## Computed maximum atomic spin moment and gap between filled and empty levels across antimony-doped crystals

All 9 antimony-doped crystals in the table were run with PBE in SIESTA 5.4.2, and the columns give maximum atomic spin moment and gap between filled and empty levels. For the structures themselves, a prior relaxation with PBEsol was used.

| crystal | crystal structure | defect | max. spin moment of an atom (μB) | gap between filled and empty levels (eV) |
|---|---|---|---|---|
| InCo3SnS2 | R-3m | Sb-doped, cell of 28 atoms | 0.09 | 0.0 |
| CaGeN2 | I-42d | Sb-doped, cell of 32 atoms | 0.15 | 0.0 |
| Na2GeO3 | Cmc2_1 | Sb-doped, cell of 36 atoms | 0.25 | 0.2 |
| GeSe2 | Fdd2 | Sb-doped, cell of 36 atoms | 0.27 | 0.1 |
| SiO2 | Fddd | Sb-doped, cell of 36 atoms | 0.35 | 0.7 |
| Mg3Al2O6 | R3m | Sb-doped, cell of 44 atoms | 0.40 | 0.0 |
| MgTe | wurtzite | Sb-doped, cell of 36 atoms | 0.48 | 0.0 |
| Zn6TeSeS4 | P3m1 | Sb-doped, cell of 36 atoms | 0.52 | 0.0 |
| CrGeTe3 | – | Sb-doped, sheet, cell of 30 atoms | 2.97 | 0.1 |

There's no obvious connection between maximum atomic spin moment and gap between filled and empty levels in these numbers. The largest maximum atomic spin moment in the table belongs to Sb-doped CrGeTe3 at 2.97 μB, and the smallest to Sb-doped InCo3SnS2 at 0.09 μB.